Worked example: density, band gap, Young's modulus and formation energy of crystals of space group Pm that contain oxygen

The density, band gap, Young's modulus and formation energy of 16 crystals of space group Pm that contain oxygen were calculated with PBEsol in the unnamed code, and the results are collected in the following table.

```
crystal        density (g/cm³)  band gap (eV)  Young's modulus (GPa)  formation energy (eV/atom)
Si2GeSnO8                 5.61           2.30                  357.7                       -2.16
GdY3Sc4O12                5.45           3.50                  221.5                       -3.63
Gd3YSc4O12                6.33           3.35                  219.9                       -3.61
TaNbV2O10                 4.92           1.65                  127.5                       -2.53
HfGeSn2O8                 6.54           1.66                  122.3                       -2.09
Li4MgZnSiGeO8             3.44           3.77                  117.7                       -2.28
LaLuY2O6                  7.10           3.94                  117.3                       -3.54
Zn3CdSn2O8                6.66           0.71                  116.8                       -1.47
Al2Cu2SO3                 4.88           0.00                  108.8                       -1.60
Li4Cd2SiGeO8              4.42           2.65                   97.7                       -2.02
ZrTi2Pb3O9                7.99           2.03                   95.2                       -2.42
Al2Cu2S3O                 4.08           0.68                   94.9                       -0.99
Zn3CdSO3                  5.47           0.19                   77.2                       -1.12
PdPt3TeO3                11.64           0.00                   43.7                       -0.10
YCd2BiBr2O4               5.89           2.80                   39.1                       -1.69
WMoSn2O10                 4.99           1.19                   29.1                       -1.66
```

Of all the crystals in the table, Si2GeSnO8 has the highest Young's modulus, 357.7 GPa, and WMoSn2O10 the lowest, 29.1 GPa. The Young's modulus and the formation energy tend to move in opposite directions: where the Young's modulus is higher, the formation energy is usually lower.

A case that runs against it is Si2GeSnO8, whose Young's modulus of 357.7 GPa exceeds the 117.3 GPa of LaLuY2O6, while its formation energy of -2.16 eV/atom is higher than the value for LaLuY2O6, -3.54 eV/atom. A similar Young's modulus does not guarantee a similar formation energy. For LaLuY2O6 and Zn3CdSn2O8 the Young's modulus is 117.3 GPa and 116.8 GPa, but the formation energy is -3.54 eV/atom and -1.47 eV/atom. Taking the 3 crystals that contain silicon as one group, we find a mean Young's modulus of 191.0 GPa, and for all other crystals 108.7 GPa.